The following table gives calculated Poisson's ratio, longitudinal speed of sound, bulk modulus and density for 13 crystals of space group Pmc2_1. The calculations used SevenNet-l3i5 and were carried out with SevenNet.

```
crystal     Poisson's ratio  longitudinal speed of sound (km/s)  bulk modulus (GPa)  density (g/cm³)
Mg3NiSi2O8           0.2534                                7.79               120.0             3.53
ZrTi3Si4             0.2702                                7.45               147.8             4.59
Mg3ZnSi2O8           0.2983                                7.38               119.3             3.55
WMoN2                0.3528                                6.21               331.9            12.34
Ni3PdSi4             0.3734                                5.92               162.2             6.32
Ni3IrSi4             0.3692                                5.56               173.3             7.74
NbIr2MoSi2           0.3683                                5.10               221.2            11.76
Ru2SiP               0.2804                                5.08               120.9             7.89
NaInSnO4             0.2516                                5.00                80.7             5.79
ZnCdO2               0.3899                                4.98               112.4             5.97
GaAlSb2              0.3037                                3.64                38.8             4.70
Pt4SiGe              0.4538                                3.44               165.0            15.71
Na2SrCdSb2           0.3504                                2.91                26.5             4.51
```

Across the table, the density mostly rises with the bulk modulus, though not in every case. Mg3NiSi2O8 and GaAlSb2 run against the tendency: with a bulk modulus of 120.0 GPa against 38.8 GPa, Mg3NiSi2O8 has the higher bulk modulus, whereas its density, 3.53 g/cm³ against 4.70 g/cm³, is lower. Ni3PdSi4 and Pt4SiGe differ little in the bulk modulus, at 162.2 GPa and 165.0 GPa, but their density, 6.32 g/cm³ and 15.71 g/cm³, is distinctly different.